### Computed values of Young's modulus, transverse speed of sound and longitudinal speed of sound in crystals of three elements

The workflow computed Young's modulus, transverse speed of sound and longitudinal speed of sound for 19 crystals of three elements. It used SevenNet-l3i5 as the method and SevenNet as the program. The results are collected in the following table.

```
crystal   structure  Young's modulus (GPa)  transverse speed of sound (km/s)  longitudinal speed of sound (km/s)
NaReO4       I4_1/a                  26.21                             1.401                                 2.7
ZrVC2        P4/mmm                 380.29                             5.029                                 8.5
Nb7CrN8       P-3m1                 332.09                             4.072                                 7.5
NbMoN          P3m1                 158.42                             2.584                                 5.9
Co3NiCu4         Pm                 183.31                             2.751                                 5.7
NaSbO2         R-3m                  89.42                             2.615                                 4.8
Cu2PdPt        C2/m                 153.53                             2.102                                 4.4
AlNi2Cu      P4/mmm                 153.98                             2.749                                 5.8
TiSiO4         Cmmm                 335.17                             5.687                                 9.8
Ti3GaN2    P6_3/mmc                 254.60                             4.171                                 7.8
Ga2FeCo        P2_1                  75.36                             1.826                                 4.3
MnFe2Ni9     P4/mmm                 198.49                             2.962                                 5.6
InCu3O2        R-3m                  30.75                             1.347                                 3.4
SrMg2Bi2      P-3m1                  30.94                             1.436                                 2.9
Ga3AlN4        C2/m                 250.81                             3.856                                 7.4
In6AsN5        P31m                  98.12                             2.379                                 4.8
Nb6InPt       P-4m2                 123.69                             2.130                                 4.9
Nb5Ga2W       P-4m2                 173.81                             2.604                                 5.3
NbMoN2        P-6m2                 232.07                             3.142                                 7.1
```

As a rule, the Young's modulus is higher in crystals whose transverse speed of sound is higher. Compare NaSbO2 with Cu2PdPt. The transverse speed of sound is 2.615 km/s for NaSbO2 and 2.102 km/s for Cu2PdPt, so it is higher for NaSbO2. The Young's modulus is 89.42 GPa for NaSbO2 and 153.53 GPa for Cu2PdPt, which is lower for NaSbO2.

Of the crystals in the table, 3 contain indium. Their mean transverse speed of sound is 1.952 km/s. For the rest the mean is 3.062 km/s. The transverse speed of sound is highest for TiSiO4 (5.687 km/s) and lowest for InCu3O2 (1.347 km/s).